Density of states near the Fermi level, degree of spin polarisation near the Fermi level and Fermi velocity of crystals that contain cobalt

We ran LDA calculations in SIESTA for 12 crystals that contain cobalt. The table shows the resulting density of states near the Fermi level, degree of spin polarisation near the Fermi level and Fermi velocity. The structures used here come from an earlier relaxation with PBEsol, which is another method. Note the difference: the mean atomic mass is not computed. It is fixed by the formula.

| crystal | structure | DOS within 0.2 eV of the Fermi level (states/eV per atom) | mean atomic mass (u) | degree of spin polarisation (%) | mean Fermi velocity (×10⁵ m/s) |
|---|---|---|---|---|---|
| CoPd3 | P4/mmm | 1.63 | 94.55 | 55 | 2.0 |
| Co2NiPt | P4/mmm | 1.13 | 92.91 | 60 | 3.2 |
| Co2NiIr | P4/mmm | 1.42 | 92.19 | 5 | 2.8 |
| CoPd | Pmmn | 1.13 | 82.68 | 75 | 2.9 |
| CoRh | C2/m | 1.44 | 80.92 | 8 | 2.7 |
| CoNiRu2 | R-3m | 1.34 | 79.94 | 2 | 3.4 |
| Co3Pd | Cmmm | 1.19 | 70.80 | 75 | 2.8 |
| AlCoCuRu | F-43m | 1.23 | 62.63 | 36 | 2.7 |
| FeCoNi2 | P4mm | 1.07 | 58.04 | 58 | 2.7 |
| FeCoNi | I4mm | 1.18 | 57.82 | 62 | 2.6 |
| VCo2 | Immm | 1.50 | 56.27 | 31 | 2.3 |
| ZnCoSO | P3m1 | 0.83 | 43.09 | 86 | 1.3 |

As a rule, a higher density of states near the Fermi level comes with a lower degree of spin polarisation near the Fermi level. There may be exceptions. Take CoPd3 and CoNiRu2. The density of states near the Fermi level of CoPd3 is higher (1.63 states/eV per atom vs. 1.34 states/eV per atom), but its degree of spin polarisation near the Fermi level is higher (55 % vs. 2 %). This goes against the trend. Compare Co3Pd with FeCoNi2 as well. The density of states near the Fermi level is 1.19 states/eV per atom for Co3Pd and 1.07 states/eV per atom for FeCoNi2. So Co3Pd has the higher density of states near the Fermi level. But the degree of spin polarisation near the Fermi level of Co3Pd (75 %) is higher than that of FeCoNi2 (58 %). This is a further exception. ZnCoSO has the highest degree of spin polarisation near the Fermi level in the table, with 86 %. CoNiRu2 has the lowest degree of spin polarisation near the Fermi level, with 2 %.